**Table of shear modulus and bulk modulus for crystals that contain osmium**

We ran PET-OMat-S calculations in UPET for 12 crystals that contain osmium and report their shear modulus and bulk modulus in the following table.

| crystal | structure | shear modulus (GPa) | bulk modulus (GPa) |
|---|---|---|---|
| RuOsB4 | Pmm2 | 171 | 286 |
| Ni3OsB4 | Pm | 95 | 274 |
| FeNi2OsB4 | Pm | 110 | 272 |
| Ta2OsMo | Heusler | 124 | 257 |
| Co4OsN4 | P-43m | 75 | 246 |
| FeOs2Sn | Heusler | 77 | 222 |
| MnGaPtOs | R3m | 72 | 203 |
| RuOsP4 | P2_1/c | 131 | 196 |
| Al8FeRuOs2 | Pm | 82 | 160 |
| Li2IrOsO6 | R3 | 77 | 155 |
| NiOs3Sb3As5 | Pm | 74 | 130 |
| CrFeOs2Sb6As2 | Cm | 69 | 108 |

Of all entries, RuOsB4 has the highest shear modulus (171 GPa), while CrFeOs2Sb6As2 has the lowest (69 GPa). As a rule, the shear modulus tends to be higher where the bulk modulus is higher. Against the tendency, the shear modulus of Ni3OsB4 is lower than that of RuOsP4 (95 GPa against 131 GPa), even though Ni3OsB4 has the higher bulk modulus (274 GPa against 196 GPa). For the 3 entries that contain ruthenium, the shear modulus averages 128 GPa. The remaining entries average 86 GPa.